## Crystals with the zinc-blende structure and their mean nearest-neighbour distance, elastic constant C44 and linear thermal expansion coefficient at 300 K

Here we look at 16 crystals with the zinc-blende structure. For each one, PET-OMAD-S calculations in UPET 0.3.1 gave the mean nearest-neighbour distance, elastic constant C44 and linear thermal expansion coefficient at 300 K shown in the table.

| crystal | mean nearest-neighbour distance (Å) | C44 (GPa) | linear thermal expansion at 300 K (×10⁻⁶/K) |
|---|---|---|---|
| GeC | 1.98 | 178 | 3.7 |
| BN | 1.56 | 403 | 1.8 |
| BeSe | 2.22 | 65 | 7.1 |
| AlN | 1.90 | 165 | 3.2 |
| ZnSe | 2.44 | 39 | 7.0 |
| SnC | 2.18 | 106 | 4.3 |
| TaC | 2.08 | 87 | 1.7 |
| InN | 2.16 | 75 | 4.0 |
| SiSn | 2.60 | 39 | 5.0 |
| MgO | 1.98 | 78 | 5.3 |
| SiC | 1.89 | 224 | 2.4 |
| CdS | 2.52 | 25 | 3.5 |
| GaN | 1.95 | 140 | 4.1 |
| MgS | 2.45 | 26 | 5.2 |
| MgSe | 2.57 | 17 | 6.0 |
| BeS | 2.10 | 79 | 5.7 |

The mean nearest-neighbour distance ranges from 1.56 Å for BN up to 2.60 Å for SiSn. As a rule, the larger the mean nearest-neighbour distance, the lower the elastic constant C44, though not without exceptions.

One pair that goes against it is SnC (mean nearest-neighbour distance 2.18 Å, elastic constant C44 106 GPa) and MgO (mean nearest-neighbour distance 1.98 Å, elastic constant C44 78 GPa). SnC has the larger mean nearest-neighbour distance, yet its elastic constant C44 is higher. Likewise, SiSn has a larger mean nearest-neighbour distance than CdS (2.60 Å and 2.52 Å), while its elastic constant C44 is higher (39 GPa and 25 GPa). A series in which one element moves down its group shows the mean nearest-neighbour distance increasing at every step: MgO 1.98 Å, MgS 2.45 Å, MgSe 2.57 Å.